Crystals of space group P4/nmm: degree of spin polarisation near the Fermi level, density of states near the Fermi level and net spin moment per atom

Listed below are the degree of spin polarisation near the Fermi level, density of states near the Fermi level and net spin moment per atom of 9 crystals of space group P4/nmm, as calculated with PBEsol in VASP 6.6.1. All structures were first relaxed with PBE, and these relaxed structures were used here.

```
crystal  degree of spin polarisation (%)  DOS within 0.2 eV of the Fermi level (states/eV per atom)  net moment per atom (μB)
CeAsS                              80.97                                                      1.796                      0.21
VMnP                               27.59                                                      0.791                      0.34
YMnAs2                              1.45                                                      0.442                      0.47
CrSbPO                              4.32                                                      0.480                      0.52
CrBiPO                             17.14                                                      0.384                      0.55
LaCrPO                             25.15                                                      0.334                      0.56
MnGaGe                              4.88                                                      0.597                      0.69
CaMnBi2                            18.26                                                      0.680                      0.94
Fe2As                              71.39                                                      0.952                      1.10
```

The highest degree of spin polarisation near the Fermi level in the table belongs to CeAsS, at 80.97 %, and the lowest to YMnAs2, at 1.45 %. Crystals with a higher density of states near the Fermi level mostly have a higher degree of spin polarisation near the Fermi level as well, though the rule does not hold for every pair. For CrSbPO and LaCrPO the tendency is reversed: density of states near the Fermi level 0.480 states/eV per atom against 0.334 states/eV per atom, degree of spin polarisation near the Fermi level 4.32 % against 25.15 %, so CrSbPO has the higher density of states near the Fermi level but the lower degree of spin polarisation near the Fermi level.